Computed birefringence, static permittivity, elastic constant C13 and elastic constant C11 across a set of crystals of four elements

Listed here are 15 crystals of four elements together with their birefringence, static permittivity, elastic constant C13 and elastic constant C11, which were obtained from PBEsol calculations in VASP 6.6.1.

```
crystal              birefringence, extraordinary less ordinary index  static relative permittivity  C13 (GPa)  C11 (GPa)
LiSnBO4 (I-4)                                                    0.03                             8         62     147.82
CuSeCN (P6_3mc)                                                  0.45                             6         32      52.65
LaAlPbO4 (I4mm)                                                 −0.09                            48        120     251.25
Hf2SiGeO8 (I-4m2)                                                0.09                            13        149     408.83
LaNbGe2O8 (I-4m2)                                                0.13                            20        119     304.03
Li3TaSe3S (R3m)                                                 −0.03                             4          9      17.31
LiAl3As2Se2 (P-4m2)                                             −0.18                             9         37     107.67
LaSc2AlO6 (R3)                                                  −0.13                            23        105     329.49
K2SrC2O6 (R-3m)                                                 −0.16                             7         29      99.86
TiPbBi2O6 (R3)                                                  −0.22                            42         64     160.68
SrPtTeO6 (P312)                                                 −0.44                             9         63     218.43
ScAl2GaN4 (P-42m)                                                0.01                            10        152     238.52
Li4BN2Cl (P4/mmm)                                               −0.12                             5          0      72.23
ScAl2GaN4 (R3m)                                                 −0.06                            32         88     494.70
CaZnC2O6 (R-3)                                                  −0.23                            10         70     198.33
```

The lowest static permittivity is found for Li3TaSe3S (4), the highest static permittivity for LaAlPbO4 (48). There is a general tendency for the static permittivity to be higher where the elastic constant C11 is higher. One deviation concerns Hf2SiGeO8 and TiPbBi2O6, where the elastic constant C11 is higher for Hf2SiGeO8 (408.83 GPa, compared with 160.68 GPa for TiPbBi2O6) but the static permittivity of Hf2SiGeO8 (13) is lower than that of TiPbBi2O6 (42). On average, crystals that contain lanthanum (3 of them) show a static permittivity of 30, and the others one of 13.